The change in volume per atom, distance to the site's neighbours and maximum atomic spin moment shown below were not measured but calculated, with PBEsol in GPAW 26.7.0, for 8 point defects in crystals that contain copper.

```
crystal    crystal structure                                           defect  change in volume (%)  mean distance to neighbours (Å)  max. spin moment of an atom (μB)
NbCu3S4                P-43m                       Pb-doped, cell of 32 atoms                   3.3                             2.92                             0.214
GaCuI4                   I-4                       Ni-doped, cell of 30 atoms                  -0.1                             2.53                             0.774
NiCu3             Cu3Au type                                         16.7% Mn                   2.1                             2.52                             3.383
Cu                       fcc                       Co-doped, cell of 27 atoms                  -0.3                             2.51                             0.450
InCuSe2                I-42d                       Ti-doped, cell of 32 atoms                  -1.0                             2.47                             0.603
Cu2ZnSnS4                I-4  25% Mn, −0.8% biaxial strain in the (001) plane                   2.3                             2.32                             3.724
InCuF4                  C2/m                       Ge-doped, cell of 30 atoms                  -2.9                             2.22                             0.200
CuCSN                    R3m                                           25% Co                  -3.2                             1.85                             1.470
```

There is a clear trend between the change in volume per atom and the distance to the site's neighbours. On the whole, the crystals with a larger change in volume per atom also show a larger distance to the site's neighbours. We should not expect the rule to hold for every pair. For Cu2ZnSnS4 with 25% Mn and Ni-doped GaCuI4, the change in volume per atom values are 2.3 % and -0.1 %, so Cu2ZnSnS4 with 25% Mn has the larger one, but the distance to the site's neighbours values are 2.32 Å and 2.53 Å, and the distance to the site's neighbours of Cu2ZnSnS4 with 25% Mn is smaller. If we sort the table by change in volume per atom, Pb-doped NbCu3S4 comes out on top with 3.3 %, and CuCSN with 25% Co sits at the bottom with -3.2 %.